None of the values below were measured. The density of states near the Fermi level, net spin moment per atom and degree of spin polarisation near the Fermi level of these 9 crystals that contain lithium were calculated with PBEsol in Quantum ESPRESSO. The mean atomic mass is not a result of the calculations. It follows directly from the chemical formula.

```
crystal     structure  mean atomic mass (u)  DOS within 0.2 eV of the Fermi level (states/eV per atom)  net moment per atom (μB)  degree of spin polarisation (%)
LiFeSe2      I4_1/amd                    55                                                      0.944                     0.675                             67.9
Li2CrO2         P-3m1                    20                                                      0.857                     0.798                             92.3
LiLaRu2O6        Imm2                    44                                                      0.756                     0.150                              4.2
Li2FeCuO4       I-4m2                    25                                                      0.538                     0.483                             19.6
Sr2LiRuO6        I4/m                    38                                                      0.521                     0.040                             21.3
Li2VSe2         P-4m2                    45                                                      0.460                     0.600                             95.7
LiMn2AgO4        Pmm2                    36                                                      0.367                     0.970                             61.7
Li2FeO2         P-3m1                    20                                                      0.343                     0.800                            100.0
Li2V2Te3O3         R3                    55                                                      0.319                     0.393                             57.2
```

As for degree of spin polarisation near the Fermi level and density of states near the Fermi level, the table gives no sign that one tracks the other. Looking at density of states near the Fermi level alone, LiFeSe2 leads with 0.944 states/eV per atom, and Li2V2Te3O3 trails with 0.319 states/eV per atom.